For 16 crystals of space group Pmmm, the minimum optical phonon frequency, volume per atom, Debye temperature and Young's modulus were calculated with PET-OMat-S using UPET and are given below.

| crystal | min. optical phonon at Γ (cm⁻¹) | volume per atom (Å³) | elastic Debye temperature (K) | Young's modulus (GPa) |
|---|---|---|---|---|
| ZrNbSi2 | -108 | 17.07 | 394 | 143.3 |
| TaVO4 | -86 | 11.60 | 493 | 209.0 |
| InAu2Pd | 65 | 17.98 | 173 | 72.1 |
| GaNi2Cu2Ag3 | 81 | 14.07 | 283 | 106.2 |
| MnFe2Ni5Pd4 | 86 | 12.83 | 396 | 194.0 |
| Ni2AuIr | 87 | 13.54 | 312 | 204.4 |
| Mg2Co3Ni3C2 | 91 | 10.85 | 539 | 218.7 |
| CoCuAgPt | 97 | 14.20 | 236 | 99.8 |
| TiIrSi2 | 97 | 13.87 | 273 | 94.6 |
| Hf2TiNbN4 | 97 | 11.03 | 529 | 339.0 |
| CoCuPdPt | 107 | 13.62 | 306 | 164.2 |
| MnNi2Pt | 108 | 12.70 | 357 | 196.0 |
| Fe2Ni5Pt | 116 | 11.73 | 431 | 235.6 |
| FeCoPdRh | 117 | 13.29 | 395 | 205.1 |
| MnCoNiPt | 143 | 12.52 | 398 | 227.9 |
| NbCoNiRu | 162 | 13.18 | 474 | 285.7 |

With 17.98 Å³, InAu2Pd shows the largest volume per atom. Mg2Co3Ni3C2 shows the smallest, with 10.85 Å³. A higher Debye temperature mostly goes with a smaller volume per atom. The trend does not hold for ZrNbSi2 and TiIrSi2. Although the Debye temperature of ZrNbSi2 is higher (394 K versus 273 K), its volume per atom, 17.07 Å³, is larger than that of TiIrSi2, 13.87 Å³. FeCoPdRh and MnNi2Pt break the trend as well: the Debye temperature of FeCoPdRh is higher (395 K against 357 K), while its volume per atom is larger (13.29 Å³ against 12.70 Å³). ZrNbSi2 and MnFe2Ni5Pd4 have nearly the same Debye temperature (394 K and 396 K) but clearly different volumes per atom (17.07 Å³ and 12.83 Å³).

Any negative phonon frequency in the table corresponds to an imaginary mode and marks the structure as unstable in this form.